## Crystals that contain aluminium: maximum zone-centre phonon frequency without LO shift, volume per atom, density and minimum optical phonon frequency

For each of 14 crystals that contain aluminium, the table gives the maximum zone-centre phonon frequency without LO shift, volume per atom, density and minimum optical phonon frequency as calculated with rigid-ion Morse in LAMMPS 22 Jul 2025.

| crystal | max. phonon at Γ, no LO shift (cm⁻¹) | volume per atom (Å³) | density (g/cm³) | min. optical phonon at Γ (cm⁻¹) |
|---|---|---|---|---|
| BaAl2SnO6 (R32) | 847.5 | 11.059 | 6.096 | -174 |
| BaZrAl2O6 (I-42m) | 827.8 | 10.827 | 5.805 | -211 |
| SrAl2SnO6 (I-42m) | 872.2 | 10.436 | 5.669 | -167 |
| SrZrAl2O6 (Imm2) | 884.1 | 10.516 | 5.192 | -178 |
| BaTiAl2O6 (I-42m) | 821.8 | 11.128 | 5.001 | -167 |
| ScAlCu2O4 (P-3m1) | 918.5 | 11.332 | 4.818 | -62 |
| CaZrAl2O6 (R32) | 930.9 | 9.947 | 4.695 | -218 |
| SrTiAl2O6 (Imm2) | 881.5 | 10.448 | 4.537 | 123 |
| SrTiAl2O6 (R32) | 868.0 | 10.569 | 4.485 | -209 |
| LiZr2AlO6 (Pmm2) | 948.7 | 12.895 | 4.022 | -295 |
| Al2Si2O7 (Fd-3m) | 1077.6 | 8.603 | 3.898 | -164 |
| ScAlMgO4 (R3m) | 796.1 | 10.755 | 3.534 | 149 |
| Mg3Al2O6 (R3m) | 818.6 | 10.472 | 3.213 | 66 |
| Li2ScAlO4 (P-3m1) | 1094.7 | 11.462 | 2.713 | -137 |

In this table the volume per atom and the minimum optical phonon frequency show no clear relation. BaZrAl2O6 (10.827 Å³) and ScAlMgO4 (10.755 Å³) differ little in volume per atom. Their minimum optical phonon frequency, however, is -211 cm⁻¹ and 149 cm⁻¹ respectively. Values of volume per atom range from 8.603 Å³ for Al2Si2O7 to 12.895 Å³ for LiZr2AlO6. In the table of phonon frequencies, a negative value stands for an imaginary frequency. Any such value means the structure is unstable as given. Whether each of these crystals can actually be made is not settled by such calculations. Some are known only on paper.